Gap between filled and empty levels and maximum atomic spin moment of point defects in crystals that contain oxygen

The table lists gap between filled and empty levels and maximum atomic spin moment for 10 point defects in crystals that contain oxygen, calculated with LDA in CP2K. The geometries of the crystals come from an earlier relaxation with HSE06.

```
crystal,crystal structure,defect,gap between filled and empty levels (eV),max. spin moment of an atom (μB)
SnO2,Pbcn,12.5% Mn,1.2,2.863
MgAl2O4,Cmcm,"Ni-doped, cell of 70 atoms",0.6,0.716
CaGe2O5,Pbam,"P-doped, cell of 32 atoms",0.2,0.789
Sc2Ge2O7,C2/m,"P-doped, cell of 33 atoms",0.6,0.823
Al2O3,C2/m,"As-doped, cell of 60 atoms",0.3,0.647
MgVO3,Cmcm,"S-doped, cell of 40 atoms",0.4,1.167
Na3InP2O8,C2/m,"N-doped, cell of 42 atoms",0.5,0.812
ZnGeO3,R3c,"P-doped, cell of 40 atoms",0.4,0.677
GeO2,P3_121,"Fe-doped, cell of 27 atoms",0.7,3.158
InAgSe2O8,C2/m,"F-doped, cell of 48 atoms",0.2,0.416
```

Crystals with a larger maximum atomic spin moment tend to have a larger gap between filled and empty levels as well, though not in every case. The comparison of S-doped MgVO3 with Ni-doped MgAl2O4 runs against the tendency: the maximum atomic spin moment of S-doped MgVO3 is larger (1.167 μB against 0.716 μB), whereas its gap between filled and empty levels is smaller (0.4 eV against 0.6 eV). In maximum atomic spin moment, the table spans from F-doped InAgSe2O8, at 0.416 μB, up to Fe-doped GeO2, at 3.158 μB.